# Crystals that contain gallium: band gap and effective hole mass

For 10 crystals that contain gallium, the band gap and effective hole mass given here were computed with PBE, using GPAW 26.7.0. Atomic positions and cells were taken from a prior relaxation with PBEsol. No calculation lies behind the mean atomic mass, which is determined by the composition given in the formula.

```
crystal         structure  band gap (eV)  hole mass (mₑ)  mean atomic mass (u)
Ga3In3As2P4            Cm           0.43           0.118                    69
Ga4SbAsP2             I-4           0.81           0.158                    67
GaB2Sb2As            Imm2           0.39           0.166                    68
Ga3AsP2             I-4m2           1.41           0.177                    58
Al2Ga4As3P3            Pm           1.28           0.183                    54
AlGa2As2P              Cm           1.37           0.185                    58
Ga6AsP5                Cm           1.54           0.198                    54
Al3GaAg4Te4Se4         C2           0.83           0.260                    88
Al2Ga3P5             Imm2           1.62           0.270                    42
Sc2AlGaO6           P-6m2           3.25           1.161                    28
```

Of the crystals in the table, Sc2AlGaO6 has the largest band gap, at 3.25 eV, and GaB2Sb2As has the smallest, at 0.39 eV. On the whole, the band gap runs against the mean atomic mass. Where the mean atomic mass is higher, the band gap is usually smaller. Not every pair follows it, however. For Ga3AsP2 the mean atomic mass is 58 u and for Al2Ga4As3P3 it is 54 u, so Ga3AsP2 has the higher mean atomic mass, but its band gap of 1.41 eV is larger than the 1.28 eV found for Al2Ga4As3P3. Al3GaAg4Te4Se4 is also an exception when set beside GaB2Sb2As, because its mean atomic mass of 88 u is higher than the 68 u of GaB2Sb2As while its band gap of 0.83 eV is larger than the 0.39 eV of GaB2Sb2As. A mean band gap of 1.03 eV is found for the 7 crystals that contain arsenic, compared with 1.90 eV for all other entries.

Calculated band gaps from PBE usually come out smaller than the measured values.